Table of calculated ionisation energy, minimum direct gap and electron affinity: films that contain oxygen

Using VASP with HSE06, we calculated the ionisation energy, minimum direct gap and electron affinity of 16 films that contain oxygen. The table summarizes the values. Before these calculations, the structures were relaxed with PBEsol.

| crystal | crystal structure | film | ionisation energy (eV) | minimum direct gap (eV) | electron affinity (eV) |
|---|---|---|---|---|---|
| Ti2CO2(100) | I-4m2 | 9.8 Å | 4.682 | 0.9 | 3.807 |
| Ag2O(111) | Pn-3m | 5.4 Å | 5.953 | 1.7 | 4.297 |
| Cu2O(111) | Pn-3m | 4.9 Å | 5.978 | 2.1 | 3.933 |
| AgBiO2(010) | C2/m | 5.3 Å | 5.327 | 2.2 | 3.146 |
| CdO(110) | zinc blende | 3.6 Å | 6.549 | 2.2 | 4.322 |
| SiSnSO3(010) | – | 9 Å, S at the surface | 5.989 | 2.3 | 3.811 |
| AlGaCu2O4(11-20) | P-3m1 | 7.3 Å | 5.548 | 2.4 | 3.175 |
| TiO2(001) | rutile | 4.4 Å | 6.332 | 3.1 | 3.327 |
| SnSiO4(010) | Cmmm | 6.4 Å | 8.725 | 3.3 | 5.482 |
| SnO2(0001) | P3_221 | 10.4 Å | 8.514 | 3.3 | 5.196 |
| GeSnO4(010) | P2_1/c | 9.3 Å | 9.364 | 3.4 | 5.976 |
| TeO2(101) | P4_32_12 | 8.1 Å | 6.821 | 3.5 | 3.355 |
| BiAsO4(001) | I4_1/a | 11.6 Å | 8.172 | 4.1 | 4.263 |
| HfTiO4(001) | P2/c | 5.0 Å | 7.044 | 4.4 | 2.604 |
| La2O3(001) | P-3m1 | 6.0 Å | 6.508 | 5.3 | 1.340 |
| GeO2(100) | P4_32_12 | 5.0 Å | 9.731 | 5.4 | 4.445 |

The ionisation energy and the minimum direct gap mostly move in the same direction. A crystal with a higher ionisation energy usually also has a larger minimum direct gap. Compare SnSiO4(010) and La2O3(001): the ionisation energy is higher for SnSiO4(010) (8.725 eV as opposed to 6.508 eV), yet the minimum direct gap of SnSiO4(010) is smaller, at 3.3 eV against 5.3 eV. In the comparison of GeSnO4(010) with HfTiO4(001), the tendency is broken as well. The ionisation energy is 9.364 eV for GeSnO4(010) and 7.044 eV for HfTiO4(001), so GeSnO4(010) has the higher ionisation energy. The minimum direct gap of GeSnO4(010) is still smaller, with 3.4 eV against 4.4 eV. Although CdO(110) and La2O3(001) share almost the same ionisation energy (6.549 eV against 6.508 eV), the minimum direct gap of CdO(110) is 2.2 eV and that of La2O3(001) is 5.3 eV.